Table of lattice parameter b and density for crystals of space group Pm that contain silicon

Below are the lattice parameter b and density of 9 crystals of space group Pm that contain silicon. The calculations used r2SCAN as implemented in GPAW.

| crystal | b (Å) | density (g/cm³) |
|---|---|---|
| NiPt3Si3Ge | 3.57 | 11.29 |
| ZrHfTaSi | 3.60 | 10.32 |
| Co3PtSi2Ge2 | 3.28 | 9.09 |
| ZrTiTa2Si4 | 3.74 | 8.15 |
| HfTiTa2Si8 | 3.59 | 7.46 |
| Ti2V2Si3Ge | 3.65 | 5.16 |
| Ti3PdSi4 | 3.67 | 5.06 |
| ZrTi3Si4 | 3.68 | 4.64 |
| Si5Sn3 | 4.14 | 4.10 |

Crystals with a larger lattice parameter b mostly have a lower density. ZrTiTa2Si4 and Ti2V2Si3Ge run counter to this tendency. The lattice parameter b of ZrTiTa2Si4 (3.74 Å) exceeds that of Ti2V2Si3Ge (3.65 Å), whereas the density of ZrTiTa2Si4 (8.15 g/cm³) is higher than that of Ti2V2Si3Ge (5.16 g/cm³). Averaged over the 3 crystals that contain germanium, the lattice parameter b is 3.50 Å. For the rest it is 3.74 Å. The lattice parameter b hardly separates NiPt3Si3Ge (3.57 Å) from HfTiTa2Si8 (3.59 Å). Their densities, 11.29 g/cm³ and 7.46 g/cm³, are clearly apart.